## The maximum gap near the Fermi level and change in volume per atom of some point defects in crystals that contain sulfur

We calculated the maximum gap near the Fermi level and change in volume per atom of 9 point defects in crystals that contain sulfur with HSE06+D3(BJ). The calculations were run in the unnamed plane-wave code. The results are in the table.

```
crystal,crystal structure,defect,max. gap near the Fermi level (eV),change in volume (%)
NbS3,P-1,"W-doped, cell of 32 atoms",0.42,-1.875
TiS2,CdI2 type,12.5% Br,0.43,1.085
HfS3,P2_1/m,"Si-doped, cell of 32 atoms",0.69,0.514
Hf2PtS6,P-3m1,"I-doped, cell of 36 atoms",0.89,1.733
Bi2S2O,Cmme,"Te-doped, cell of 30 atoms",1.06,2.860
SnS2,R-3m,"Rh-doped, cell of 36 atoms",1.30,-2.549
S,P3_221,"Co-doped, cell of 27 atoms",1.90,-1.993
SiS2,CdI2 type,"Ge-doped, cell of 27 atoms",2.02,1.097
GeS2,P4_2/nmc,"Sn-doped, cell of 24 atoms",2.32,2.165
```

Of all the crystals, Te-doped Bi2S2O has the largest change in volume per atom (2.860 %). Rh-doped SnS2 has the smallest change in volume per atom (−2.549 %). We see no clear link between the change in volume per atom and the maximum gap near the Fermi level here.